Calculated values of distance to the site's neighbours, substitution energy, change in volume per atom and maximum gap near the Fermi level: aluminium-doped crystals

For each of the 18 aluminium-doped crystals below, the distance to the site's neighbours, substitution energy, change in volume per atom and maximum gap near the Fermi level were calculated with PBEsol, using VASP 6.6.1.

| crystal | crystal structure | defect | mean distance to neighbours (Å) | substitution energy (eV) | change in volume (%) | max. gap near the Fermi level (eV) |
|---|---|---|---|---|---|---|
| SiCO4 | P2_1 | Al-doped, cell of 24 atoms | 1.747 | −4.2 | 15.877 | 5.844 |
| ZnO | zinc blende | Al-doped, cell of 32 atoms | 1.800 | −3.1 | −0.169 | 0.644 |
| Zn4GeSnO8 | F-43m | Al-doped, cell of 28 atoms | 1.947 | −3.1 | −0.211 | 0.701 |
| Ga2InN3 | Cmc2_1 | Al-doped, cell of 24 atoms | 1.933 | −2.8 | −3.055 | 1.163 |
| MgZn2O3 | R3 | Al-doped, cell of 24 atoms | 1.803 | −2.5 | 0.050 | 1.325 |
| Sc2Ga3InN6 | Pm | Al-doped, cell of 24 atoms | 2.105 | −2.1 | −0.906 | 0.727 |
| Mg4ZnCdO6 | P-3m1 | Al-doped, cell of 48 atoms | 1.987 | −2.1 | 0.363 | 2.159 |
| Sc4GaN5 | R-3m | Al-doped, cell of 40 atoms | 2.121 | −2.1 | −0.484 | 0.205 |
| Y2ScInN4 | R3m | Al-doped, cell of 32 atoms | 2.216 | −1.9 | −1.914 | 0.679 |
| SnO2 | P4_2/mnm | Al-doped, cell of 24 atoms | 1.949 | −1.2 | −2.788 | 1.312 |
| In2HgSe4 | I-4 | Al-doped, cell of 35 atoms | 2.424 | −0.7 | −0.021 | 0.566 |
| Ga6SbAs5 | R3 | Al-doped, cell of 24 atoms | 2.490 | −0.2 | 0.109 | 0.272 |
| Cd2SeS | R3m | Al-doped, −3% biaxial strain in the (0001) plane, cell of 28 atoms | 2.365 | −0.2 | −0.191 | 0.667 |
| ZnCd5Se6 | R3 | Al-doped, cell of 24 atoms | 2.448 | 0.5 | −0.165 | 0.487 |
| ZnGa2S4 | I-4 | Al-doped, cell of 35 atoms | 2.280 | 0.9 | 1.632 | 2.273 |
| MgZn5Se3S3 | P3m1 | Al-doped, cell of 36 atoms | 2.386 | 1.0 | 1.586 | 1.307 |
| SrMg2Sb2 | P-3m1 | Al-doped, cell of 30 atoms | 2.780 | 1.4 | −0.571 | 0.702 |
| C | diamond | Al-doped, cell of 32 atoms | 1.813 | 7.0 | 5.661 | 3.224 |

There is a broad tendency for the substitution energy and the distance to the site's neighbours to rise together, with some exceptions. Compare Al-doped C and Al-doped Y2ScInN4: the substitution energy is higher for Al-doped C (7.0 eV as opposed to −1.9 eV), yet the distance to the site's neighbours of Al-doped C is smaller, at 1.813 Å against 2.216 Å. Defect energies are given for neutral defects, with atoms exchanged with the pure elements.